Densities of states near the Fermi level of crystals of three elements

For 13 crystals of three elements we calculated the densities of states near the Fermi level with MS2, running GPAW, and the results are summarised below. All structures were relaxed with PBE before these calculations. Note on the columns: the mean atomic mass is taken from the formula, not calculated.

```
crystal	structure	mean atomic mass (u)	DOS within 0.2 eV of the Fermi level (states/eV per atom)
TiSiN2	R-3m	26.0	0.149
Al6Co2Ni	P-3m1	37.6	0.611
SrRuO3	cubic perovskite	47.3	0.236
TaVS8	P422	48.8	0.307
Ti2PBr	P-6m2	51.7	0.556
LaAl2Ge2	P-3m1	67.6	0.369
PdPtSi4	R-3m	69.0	0.441
GePbC2	R3m	76.0	0.296
Ga2SbAs	R3m	84.0	0.016
Cu3Ag3Sn2	Pmm2	94.0	0.280
Ga2AgAu	Heusler	111.1	0.365
Cu3Ag3Bi2	Pmm2	116.5	0.381
CuAuSb2	P-3m1	126.0	0.434
```

The values give no clear sign that mean atomic mass and density of states near the Fermi level are connected in this set. The density of states near the Fermi level ranges from 0.016 states/eV per atom for Ga2SbAs to 0.611 states/eV per atom for Al6Co2Ni.